Formation energies of crystals of four elements

For 16 crystals of four elements, the formation energies were calculated with PBE in SIESTA. The results are listed in the table below. The mean atomic masses are determined by the formulas, not by the calculations.

| crystal | mean atomic mass (u) | formation energy (eV/atom) |
|---|---|---|
| Si2SnPbC2 (Imm2) | 68 | 0.338 |
| GaInBSb3 (Cm) | 93 | 0.197 |
| AlInNiCu (I4/mmm) | 66 | -0.113 |
| BiSb3Te4Se2 (Cm) | 124 | -0.211 |
| NbCrW2P2 (P4mm) | 96 | -0.261 |
| Ca2MgGe2Pb (P-4m2) | 76 | -0.297 |
| V2Pd2Si3Ge (Pm) | 59 | -0.328 |
| Al4InSb2P3 (Cm) | 56 | -0.344 |
| ZrTi2Ta2Si5 (R3m) | 69 | -0.348 |
| Hf2AlAsTe2 (P-4m2) | 119 | -0.715 |
| TiVMoN3 (P3m1) | 39 | -1.208 |
| Y2MgTiS6 (P-6m2) | 44 | -1.642 |
| Hf2Ti2VN5 (R-3m) | 57 | -1.744 |
| LiScN2F2 (P2_1/c) | 20 | -2.049 |
| CsZr2InO6 (P4/mmm) | 53 | -2.503 |
| ZrTiSi2O8 (P321) | 27 | -2.831 |

Crystals with a higher mean atomic mass tend to have a higher formation energy. Compare Hf2AlAsTe2 (mean atomic mass 119 u, formation energy -0.715 eV/atom) with AlInNiCu (mean atomic mass 66 u, formation energy -0.113 eV/atom). The mean atomic mass is higher for Hf2AlAsTe2, but the formation energy is lower, contrary to the tendency. Averaged over the 3 crystals that contain zirconium, the formation energy is -1.894 eV/atom, compared with -0.644 eV/atom for the rest. Si2SnPbC2 has the highest formation energy in the table (0.338 eV/atom). The lowest formation energy is found for ZrTiSi2O8 (-2.831 eV/atom).